## Crystals of space group R-3m: calculated band gaps

The following table contains calculated values of the band gaps for 11 crystals of space group R-3m. The calculations were performed in GPAW with PW91. All crystal structures had been relaxed with PBEsol before the present calculations were made. Unlike the other columns, the mean atomic mass derives from the chemical formula alone.

| crystal | band gap (eV) | mean atomic mass (u) |
|---|---|---|
| TiW3 | 0.00 | 149.8 |
| LuTeF | 0.32 | 107.2 |
| TiTa3 | 0.00 | 147.7 |
| LiVTe2 | 0.00 | 78.3 |
| LuSF | 2.28 | 75.3 |
| LuSeF | 1.60 | 91.0 |
| Ir6GeAs | 0.00 | 162.6 |
| AlIn3Cd2O8 | 1.25 | 51.7 |
| LuOF | 3.64 | 70.0 |
| CrFeIr4Ge2 | 0.00 | 127.7 |
| Ag2Ge2O3 | 0.68 | 58.4 |

In general, crystals with a larger band gap have a lower mean atomic mass, although the relation is not strict. The tendency is not followed by LuTeF and LiVTe2. Here LuTeF has the larger band gap, 0.32 eV compared with 0.00 eV, while its mean atomic mass of 107.2 u is higher than the value of 78.3 u for LiVTe2.